## Crystals of two elements, calculated formation energy, volume per atom and Fermi velocity

Listed here are 13 crystals of two elements and their formation energy, volume per atom and Fermi velocity, each value calculated by Quantum ESPRESSO 7.5 with PBEsol.

```
crystal  structure  formation energy (eV/atom)  volume per atom (Å³)  mean Fermi velocity (×10⁵ m/s)
YSi2          R-3m                      -0.626                  20.4                             5.6
PtW           Pmma                      -0.271                  15.0                             4.0
LiB       P6_3/mmc                      -0.126                  10.7                             5.9
InAu3         Pmm2                      -0.109                  18.1                            11.6
NbMo3       P4/mmm                      -0.086                  15.8                             7.3
TiW2     CdI2 type                      -0.083                  15.6                             3.8
MnFe3         Pmm2                      -0.039                   9.9                             3.1
AgPt       WC type                      -0.034                  15.7                             8.7
TaNb        P2_1/m                      -0.005                  17.6                             4.3
NiCu        P4/nmm                       0.018                  10.8                             2.7
Ta2V        I4/mmm                       0.028                  16.1                             4.1
TaV           Cmmm                       0.089                  15.5                             4.1
CuAg     CsCl type                       0.115                  14.0                            12.6
```

Formation energy and volume per atom are not clearly related here.